# Poisson's ratio and elastic constant C44 across crystals that contain magnesium

For 10 crystals that contain magnesium, we calculated the Poisson's ratio and elastic constant C44 with PET-OMat-S in UPET, and the results are gathered in the table below. The mean atomic mass is simply worked out from the formula, so it is not a result of the calculations.

| crystal | structure | Poisson's ratio | mean atomic mass (u) | C44 (GPa) |
|---|---|---|---|---|
| KMgF3 | cubic perovskite | 0.237 | 24.08 | 43.7 |
| Mg3Cu3P4 | P-43m | 0.358 | 38.74 | 23.2 |
| MgCdO2 | P4/mmm | 0.296 | 42.18 | 70.8 |
| MgZn2Cd2S5 | R3m | 0.328 | 54.02 | 19.7 |
| MgMn6Al2GaAs3 | P-6m2 | 0.241 | 54.03 | 52.2 |
| Mg5Te4S | R3m | 0.348 | 66.40 | 10.2 |
| MgCd2Se2S | P-3m1 | 0.282 | 73.19 | 32.9 |
| MgHfAg2Se4 | P-3m1 | 0.399 | 91.80 | 3.2 |
| Mg2ZnCdTe4 | P3m1 | 0.328 | 92.10 | 11.7 |
| MgHg4Se5 | I-4m2 | 0.340 | 122.15 | 21.9 |

Among these crystals, MgCdO2 has the highest elastic constant C44, at 70.8 GPa, and MgHfAg2Se4 the lowest elastic constant C44, at 3.2 GPa. Crystals with a higher Poisson's ratio mostly have a lower elastic constant C44, although this is a tendency rather than a strict rule. An exception appears with Mg3Cu3P4 and Mg2ZnCdTe4. The elastic constant C44 of Mg3Cu3P4 is higher (23.2 GPa, against 11.7 GPa for Mg2ZnCdTe4), even though Mg3Cu3P4 has the higher Poisson's ratio (0.358, against 0.328). A similar case involves MgCdO2 and KMgF3. Comparing the two, MgCdO2 has the higher Poisson's ratio at 0.296, whereas KMgF3 has 0.237. Even so, the elastic constant C44 of MgCdO2 is higher than that of KMgF3, 70.8 GPa against 43.7 GPa.